Table of band gap, minimum optical phonon frequency, density and maximum zone-centre phonon frequency without LO shift for crystals of space group R3m

The data set covers 10 crystals of space group R3m. For each crystal it gives band gap, minimum optical phonon frequency, density and maximum zone-centre phonon frequency without LO shift, calculated with vdW-DF-cx using SIESTA.

| crystal | band gap (eV) | min. optical phonon at Γ (cm⁻¹) | density (g/cm³) | max. phonon at Γ, no LO shift (cm⁻¹) |
|---|---|---|---|---|
| MgGeN2 | 0.0 | 144 | 4.2 | 782.4 |
| Al2PN | 0.0 | 146 | 2.7 | 630.7 |
| InAuSe2 | 0.0 | 37 | 8.5 | 162.0 |
| Mg2AsBr | 0.2 | 49 | 2.9 | 332.6 |
| Mg2PCl | 0.3 | 55 | 1.9 | 387.8 |
| AlInPCl | 0.5 | 17 | 3.7 | 374.8 |
| GaSe | 0.8 | 57 | 4.9 | 304.3 |
| ZnCdSe2 | 0.8 | 44 | 5.5 | 223.3 |
| GaInS2 | 0.9 | 51 | 4.3 | 327.3 |
| BN | 3.9 | 697 | 2.4 | 1386.8 |

No clear trend links band gap and minimum optical phonon frequency in these data.